## Table of distance to the site's neighbours and change in volume per atom, point defects in crystals that contain sulfur

Below are 14 point defects in crystals that contain sulfur with their distance to the site's neighbours and change in volume per atom. Each value was computed in MACE at the MACE-MPA-0+D3(BJ) level.

```
crystal     crystal structure                      defect  mean distance to neighbours (Å)  change in volume (%)
SnS2                CdI2 type  Li-doped, cell of 27 atoms                           2.5736                -6.231
WMoSeS3                  P3m1   N-doped, cell of 24 atoms                           2.0257                -1.710
Zn2HgSeS2                P3m1                    16.7% Al                           2.3593                -1.351
Ga4Se3S                  P3m1                    6.25% Si                           2.3918                -0.941
Ce2ZrS6                 P-3m1   Y-doped, cell of 36 atoms                           2.8167                -0.444
In3SbSe4S2                 Cm                      25% As                           2.7029                -0.440
Mg6ZnS7                  R-3m                    16.7% Al                           2.5008                -0.303
Hf2TiSe3S3               P3m1                    16.7% As                           2.5893                 0.389
CdHgS2                     Cm                    8.33% Cl                           2.7949                 0.581
HfSnS4                   P3m1  As-doped, cell of 24 atoms                           2.6565                 0.641
MoTeS                     R3m                      25% As                           2.5473                 0.857
In2SeS                   P3m1                      25% Bi                           2.9645                 1.508
Sn4Se7S                  P3m1   I-doped, cell of 36 atoms                           3.0902                 2.097
Mo2TeS3                  Imm2  Sb-doped, cell of 24 atoms                           2.8024                 4.405
```

The distance to the site's neighbours spans from 2.0257 Å for N-doped WMoSeS3 to 3.0902 Å for I-doped Sn4Se7S. A larger change in volume per atom usually goes with a larger distance to the site's neighbours in this table. Not all pairs follow the trend. MoTeS with 25% As has a larger change in volume per atom than Y-doped Ce2ZrS6 (0.857 % vs. -0.444 %). Its distance to the site's neighbours is smaller, though: 2.5473 Å vs. 2.8167 Å.